**Calculated minimum direct gap and mean nearest-neighbour distance of crystals that contain calcium**

Below are the calculated minimum direct gap and mean nearest-neighbour distance of 9 crystals that contain calcium. All values were obtained with PBEsol in VASP 6.6.1.

| crystal | minimum direct gap (eV) | mean nearest-neighbour distance (Å) |
|---|---|---|
| CaSnO3 (cubic perovskite) | 2.690 | 2.18 |
| BaCaZrSnO6 (F-43m) | 3.934 | 2.22 |
| CaZnCd2F8 (Immm) | 3.703 | 2.12 |
| Ca4PdS6 (R-3c) | 0.690 | 2.56 |
| Ca3MgO4 (Cmmm) | 3.862 | 2.29 |
| SrCaTe2 (R-3m) | 2.379 | 3.20 |
| BaCaAsI (Pmm2) | 0.936 | 2.95 |
| CaCu2O4 (I4_1/a) | 0.701 | 1.91 |
| Ca2HfSnO6 (Fm-3m) | 3.679 | 2.19 |

Sorting by the minimum direct gap does not bring the mean nearest-neighbour distance into any recognizable order. The largest mean nearest-neighbour distance in the table belongs to SrCaTe2, at 3.20 Å. The smallest mean nearest-neighbour distance belongs to CaCu2O4, at 1.91 Å.